We look at 13 crystals of space group R-3m that contain carbon in this table. The columns hold the volume per atom and maximum atomic spin moment. Every value was calculated with VASP using PBE.

```
crystal    volume per atom (Å³)  max. spin moment of an atom (μB)
CoB12C2                     7.6                              1.66
CrMoC2                      9.6                              1.84
Ti4CrC5                     9.8                              0.32
LaNi12C6                   10.0                              0.00
LaCr12C6                   10.5                              0.00
Sc2Ni17C3                  11.3                              0.00
Lu2Fe17C3                  12.0                              2.60
Ti6V2C5                    12.0                              0.00
Sr2Mn17C3                  12.5                              2.03
Y2Cr17C3                   12.5                              0.00
Ti5Mn2C3                   12.7                              3.20
Lu4Fe3C6                   13.5                              2.96
Lu2V17C3                   14.1                              0.00
```

Look at the maximum atomic spin moment and volume per atom columns side by side. No clear trend appears in this set. In this set, Lu2V17C3 has the largest volume per atom: 14.1 Å³. CoB12C2 lies at the other end, with 7.6 Å³. With PBE, calculated volumes are usually a bit larger than measured ones, and densities a bit too low.